# Results for films with (10-10) faces: calculated mean nearest-neighbour distance and surface energy

The table below lists the mean nearest-neighbour distance and surface energy of 10 films with (10-10) faces, calculated with PBEsol in the unnamed plane-wave code.

| crystal | crystal structure | film | mean nearest-neighbour distance (Å) | surface energy (J/m²) |
|---|---|---|---|---|
| K2RhF6(10-10) | P-3m1 | 4.9 Å | 2.090 | 0.21 |
| PtTe(10-10) | NiAs type | 18.3 Å | 2.770 | 0.51 |
| In6SbAs3P2(10-10) | P31m | 12.9 Å | 2.579 | 0.53 |
| In6SbAs2P3(10-10) | P31m | 6.4 Å | 2.564 | 0.55 |
| CrAg2O2(10-10) | P-3m1 | 10.1 Å | 2.036 | 1.13 |
| CoCuSn2(10-10) | P-3m1 | 6.9 Å | 2.496 | 1.22 |
| CaGa2(10-10) | P6_3/mmc | 15.3 Å | 2.771 | 1.46 |
| TaMo3N4(10-10) | P-3m1 | 12.3 Å | 2.127 | 2.34 |
| Ti3Al2Mo(10-10) | P-3m1 | 15.4 Å | 2.658 | 2.44 |
| Mo2C(10-10) | P-31m | 4.5 Å | 2.054 | 3.43 |

Taken across the table, mean nearest-neighbour distance and surface energy vary without any evident pattern between them.